The following 15 films that contain zinc were calculated with PBE in GPAW, and the table gives their electron affinity, ionisation energy and minimum direct gap. All calculations used geometries relaxed beforehand with PBEsol.

```
crystal           crystal structure    film  electron affinity (eV)  ionisation energy (eV)  minimum direct gap (eV)
Zn2SeS(11-20)                   R3m   7.8 Å                   3.587                     5.9                     2.28
ZnCd3HgTe5(010)                  Cm   9.1 Å                   3.743                     5.1                     1.39
ZnSnP2(110)                   I-42d   6.0 Å                   4.989                     5.1                     0.54
Mg2ZnO3(10-10)                P-3m1   5.2 Å                   4.358                     5.7                     1.30
Zn2CdHgS4(11-20)               P3m1   9.8 Å                   4.169                     5.8                     1.62
Zn2CdSe3(10-10)              P6_3mc  10.6 Å                   4.133                     5.5                     1.42
ZnBeS2(11-20)                   R3m   9.0 Å                   3.478                     6.2                     3.12
LiZnPS4(100)                    I-4  11.4 Å                   3.403                     6.1                     2.80
ZnSe(10-10)                wurtzite   3.5 Å                   3.038                     5.6                     2.57
ZnTe(110)               zinc blende  19.3 Å                   3.446                     5.1                     1.65
ZnSiS3(010)                      Cc  11.1 Å                   4.105                     5.8                     2.08
ZnCdHgTe3(100)                 Imm2   9.0 Å                   3.880                     5.0                     1.17
Mg2Zn2Te3S(010)                  Cm   6.4 Å                   3.461                     5.5                     2.19
ZnS(10-10)                 wurtzite  13.1 Å                   3.640                     6.0                     2.32
Zn3CdO4(010)                     Cm   5.0 Å                   4.583                     5.9                     1.34
```

ZnBeS2(11-20) has the largest minimum direct gap in this set (3.12 eV). The smallest value is that of ZnSnP2(110) (0.54 eV). There is a tendency for the minimum direct gap to be smaller in crystals whose electron affinity is larger, with some exceptions. ZnS(10-10) and ZnTe(110) do not follow this tendency. ZnS(10-10) has the larger electron affinity (3.640 eV against 3.446 eV), but its minimum direct gap (2.32 eV) is larger than that of ZnTe(110) (1.65 eV). With almost equal electron affinities, 3.403 eV for LiZnPS4(100) and 3.446 eV for ZnTe(110), the two crystals differ clearly in minimum direct gap, at 2.80 eV and 1.65 eV.